The table gives calculated values for 9 crystals of space group R-3m. It shows the effective electron mass, band gap and basal-plane lattice thermal conductivity at 300 K. We used r2SCAN in VASP for all of them.

| crystal | electron mass (mₑ) | band gap (eV) | basal-plane lattice thermal conductivity at 300 K (W/(m K)) |
|---|---|---|---|
| Mg3ZnSn2O8 | 0.281 | 1.9 | 21.1 |
| Al2CO | 0.306 | 1.2 | 16.0 |
| Mg3Zn2O5 | 0.324 | 3.6 | 12.7 |
| Mg3ZnSi2O8 | 0.374 | 4.6 | 15.1 |
| YSc2In2N5 | 0.403 | 1.1 | 10.5 |
| CsYSe2 | 0.479 | 2.2 | 3.2 |
| Sc2AlIn2N5 | 0.482 | 1.8 | 8.7 |
| CsScSe2 | 0.561 | 1.7 | 3.2 |
| CsLaSe2 | 0.573 | 2.5 | 2.4 |

There is a trend in the table. Crystals with a higher basal-plane lattice thermal conductivity at 300 K tend to have a smaller effective electron mass. The trend does not hold for Mg3ZnSi2O8 and Mg3Zn2O5. Mg3ZnSi2O8 has a basal-plane lattice thermal conductivity at 300 K of 15.1 W/(m K) and Mg3Zn2O5 one of 12.7 W/(m K). Still, the effective electron mass of Mg3ZnSi2O8 is larger: 0.374 mₑ against 0.324 mₑ.